**Computed change in volume per atom and substitution energy for zinc-doped crystals**

In UPET 0.3.1, with PET-OMat-S, the change in volume per atom and substitution energy were calculated for 16 zinc-doped crystals, and the table reports the results.

| crystal | crystal structure | defect | change in volume (%) | substitution energy (eV) |
|---|---|---|---|---|
| MgCdSn2O6 | R3 | Zn-doped, cell of 40 atoms | -1.3 | -0.350 |
| Al4As3P | P-43m | Zn-doped, cell of 32 atoms | 0.2 | 0.951 |
| GaIn2N3 | P3m1 | Zn-doped, cell of 36 atoms | 0.1 | 1.435 |
| MnGa4 | Im-3m | Zn-doped, cell of 30 atoms | -0.2 | -0.032 |
| NiCuSi | half-Heusler | Zn-doped, cell of 24 atoms | 0.7 | -0.320 |
| CuPt | R-3m | Zn-doped, cell of 32 atoms | -0.3 | -0.230 |
| LaCoCuSi2 | I-4m2 | Zn-doped, cell of 25 atoms | 1.2 | -0.146 |
| Li2O | antifluorite | Zn-doped, cell of 24 atoms | 6.3 | 3.633 |
| K2NaAlF6 | Fm-3m | Zn-doped, cell of 40 atoms | 2.5 | 7.046 |
| AlGa4As5 | R3m | Zn-doped, cell of 30 atoms | -0.3 | 0.486 |
| MnAl2FeRh4 | P4/mmm | Zn-doped, cell of 32 atoms | 0.2 | 1.143 |
| AlB2 | P6/mmm | Zn-doped, cell of 54 atoms | 0.3 | 0.878 |
| NiPtSi2 | Pmn2_1 | Zn-doped, cell of 32 atoms | 1.5 | 1.710 |
| Pt3IrSi4 | Pm | Zn-doped, cell of 32 atoms | 0.3 | 0.547 |
| Si3N4 | P31c | Zn-doped, cell of 28 atoms | 2.7 | 6.057 |
| Ti2SiGe | Pmmm | Zn-doped, cell of 32 atoms | -0.3 | 0.499 |

The largest change in volume per atom in the table belongs to Zn-doped Li2O (6.3 %), the smallest to Zn-doped MgCdSn2O6 (-1.3 %). Crystals with a higher substitution energy mostly have a larger change in volume per atom as well. With a substitution energy of 1.435 eV, Zn-doped GaIn2N3 exceeds Zn-doped LaCoCuSi2 (-0.146 eV) in this respect, yet the change in volume per atom of Zn-doped GaIn2N3, 0.1 %, is smaller than that of Zn-doped LaCoCuSi2, 1.2 %.

Defect energies here refer to neutral defects, with atoms exchanged with the pure elements.